# Calculated band gaps of crystals of space group Pm

In GPAW, with r2SCAN+D3(BJ), the band gaps were calculated for 12 crystals of space group Pm, and the table reports the results. All calculations start from structures previously relaxed with PBE+D3(BJ). Unlike the other columns, the mean atomic mass comes from the formula rather than from the calculations.

| crystal | mean atomic mass (u) | band gap (eV) |
|---|---|---|
| Bi3SbTe6 | 151.4 | 0.449 |
| Bi4Sb4Te5Se6S | 123.3 | 0.405 |
| GaInTe2 | 109.9 | 0.347 |
| Bi4Sb4TeSe6S5 | 104.2 | 0.491 |
| In8Te3Se3S2 | 100.1 | 0.629 |
| GaIn3Se4 | 91.3 | 0.704 |
| GaInSe2 | 85.6 | 0.851 |
| Ga2In6Se5S3 | 82.5 | 0.962 |
| Ga8Te3Se3S2 | 77.6 | 0.886 |
| GaCuTeS | 73.2 | 0.000 |
| Ga4Se3S | 68.5 | 1.404 |
| GaInS2 | 62.2 | 1.418 |

Crystals with a higher mean atomic mass mostly have a smaller band gap. The tendency does not hold for In8Te3Se3S2 and GaCuTeS. Of the two, In8Te3Se3S2 has the higher mean atomic mass (100.1 u against 73.2 u), while its band gap is larger: 0.629 eV against 0.000 eV.